# The density, volume per atom and formation energy of crystals that contain sulfur

I used SIESTA with LDA to calculate the density, volume per atom and formation energy for 18 crystals that contain sulfur. The table gives the values I obtained. I added the mean atomic mass for comparison. It is taken from the formula and is not an output of the calculations.

```
crystal             density (g/cm³)  volume per atom (Å³)  mean atomic mass (u)  formation energy (eV/atom)
TaNbS5 (I4mm)                  3.13                32.863                    62                     −0.6224
Cd4TeSeS2 (I-42m)              5.54                27.005                    90                     −0.5313
GeBi2Te2S2 (R3m)               7.33                26.198                   116                     −0.0863
Cd2SeS (Cm)                    5.38                25.927                    84                     −0.6082
In2SeS2 (P-3m1)                4.82                25.698                    75                     −0.4003
AlGa3In4Se5S3 (Pm)             4.93                25.000                    74                     −0.6040
Cd5Hg3SeS7 (P3m1)              6.15                24.771                    92                     −0.5512
SnS (Cmcm)                     5.52                22.689                    75                     −0.6229
GeAs2Te2S2 (R3m)               5.72                22.483                    77                     −0.0449
MgZnCd2S4 (Pm)                 4.17                22.018                    55                     −1.0048
NaTaS3 (Amm2)                  4.70                21.207                    60                     −1.1242
TaSbS4 (Cm)                    5.79                20.608                    72                     −0.6746
Re2Se3S (P3m1)                 9.75                18.197                   107                     −0.1764
MgZn3P2S (P4/mmm)              4.15                17.968                    45                     −0.0770
AlSnS2F (P4/mmm)               4.59                16.545                    46                     −1.5915
NaCuS (P4/nmm)                 4.20                15.645                    40                     −0.8133
NiRh2S4 (spinel)               5.99                15.550                    56                     −0.7271
Co2NiS4 (spinel)               5.28                13.696                    44                     −0.7645
```

When I compared the volume per atom with the mean atomic mass, a larger volume per atom was most of the time linked to a higher mean atomic mass. I noticed at least one case that does not fit. With 32.863 Å³, the volume per atom of TaNbS5 is larger than the 18.197 Å³ of Re2Se3S, but the mean atomic mass of TaNbS5 is lower, at 62 u against 107 u. Although the volume per atom of GeBi2Te2S2 (26.198 Å³) hardly differs from that of Cd2SeS (25.927 Å³), the mean atomic mass is 116 u in one case and 84 u in the other. The volume per atom ranges from 13.696 Å³ for Co2NiS4 to 32.863 Å³ for TaNbS5.

Not all of these crystals are necessarily possible to make, and calculations like mine cannot show which are. Some exist only on paper.